The table below lists the bulk modulus, Drude plasma energy, product of resistivity and mean free path and elastic constant C44 of 17 crystals that contain carbon, as calculated with PBE in VASP 6.6.1.

| crystal | bulk modulus (GPa) | Drude plasma energy (eV) | resistivity × mean free path (×10⁻¹⁶ Ω m²) | C44 (GPa) |
|---|---|---|---|---|
| NbAlC2 (R-3m) | 239.75 | 4.76 | 16.19 | 81 |
| TiCrCN (P4/mmm) | 242.33 | 4.53 | 9.95 | 166 |
| ZrVC2 (P4/mmm) | 241.35 | 4.51 | 10.55 | 157 |
| Hf3CN2 (P-3m1) | 252.28 | 7.48 | 8.59 | 191 |
| Sc3PbC (Pm-3m) | 96.92 | 2.85 | 20.23 | 72 |
| MgNi3C (Pm-3m) | 174.33 | 3.28 | 11.48 | 38 |
| LiNi3C (Pm-3m) | 162.00 | 3.13 | 11.65 | 28 |
| Nb2CO (P3m1) | 191.02 | 2.04 | 33.48 | 49 |
| Y3PbC (Pm-3m) | 77.85 | 3.14 | 21.87 | 54 |
| NbSiC2 (P3m1) | 193.99 | 3.95 | 10.63 | 39 |
| HfC (rock salt) | 240.75 | 3.54 | 27.36 | 173 |
| ZrTaC2 (P4/mmm) | 272.01 | 6.28 | 9.98 | 180 |
| MoC (WC type) | 348.24 | 4.16 | 16.68 | 253 |
| MoSiC2 (P-4m2) | 204.50 | 5.28 | 8.10 | 68 |
| NbMoCN (P3m1) | 314.53 | 3.40 | 21.02 | 248 |
| Ti2CN (P4/mmm) | 266.22 | 5.76 | 9.33 | 192 |
| HfTaC2 (P4/mmm) | 282.71 | 6.50 | 9.88 | 187 |

The elastic constant C44 and the bulk modulus are seen to rise together in most cases, so that crystals with a higher elastic constant C44 tend to show a higher bulk modulus. If Sc3PbC is compared with NbSiC2, the tendency is seen to be reversed. The elastic constant C44 of Sc3PbC (72 GPa) is higher than that of NbSiC2 (39 GPa), whereas its bulk modulus (96.92 GPa) is lower than that of NbSiC2 (193.99 GPa). Another case of this kind is found when Y3PbC is compared with MgNi3C. The higher elastic constant C44 belongs to Y3PbC (54 GPa versus 38 GPa), but a bulk modulus of 77.85 GPa is obtained for it, which is lower than the 174.33 GPa of MgNi3C.